## Calculated volume per atom, elastic constant C12 and density of crystals that contain platinum

We collect here the volume per atom, elastic constant C12 and density of 12 crystals that contain platinum. PBE calculations in VASP provide every value.

| crystal | structure | volume per atom (Å³) | C12 (GPa) | density (g/cm³) |
|---|---|---|---|---|
| K2PtC2 | P-3m1 | 24.6 | 16 | 4.013 |
| Sr3CaPtO6 | R-3c | 14.7 | 67 | 6.089 |
| Hf3PtS8 | R-3m | 22.3 | 25 | 6.116 |
| TiPtGe | half-Heusler | 17.9 | 127 | 9.763 |
| MnPtAs | half-Heusler | 18.1 | 114 | 9.946 |
| PtSn2 | fluorite | 23.4 | 71 | 10.210 |
| Nb3Pt | Pm-3n | 17.4 | 119 | 11.302 |
| Fe3Pt | Cu3Au type | 13.0 | 168 | 11.549 |
| PdPtSi | P-62m | 14.7 | 193 | 12.405 |
| TiPt | CsCl type | 16.0 | 200 | 12.568 |
| PtPb | NiAs type | 23.0 | 75 | 14.503 |
| NiPt2 | fluorite | 16.0 | 179 | 15.575 |

A higher elastic constant C12 usually goes with a higher density, although the trend is not strict. One exception involves TiPtGe and PtPb. Although TiPtGe has the higher elastic constant C12, with 127 GPa against 75 GPa, its density of 9.763 g/cm³ is lower than that of PtPb, 14.503 g/cm³. We also find the reverse behaviour for TiPt and NiPt2: the elastic constant C12 of TiPt (200 GPa) is higher than that of NiPt2 (179 GPa), but the density of TiPt (12.568 g/cm³) is lower than that of NiPt2 (15.575 g/cm³).

PBE tends to give slightly larger volumes than measurement, so its densities are usually slightly too low.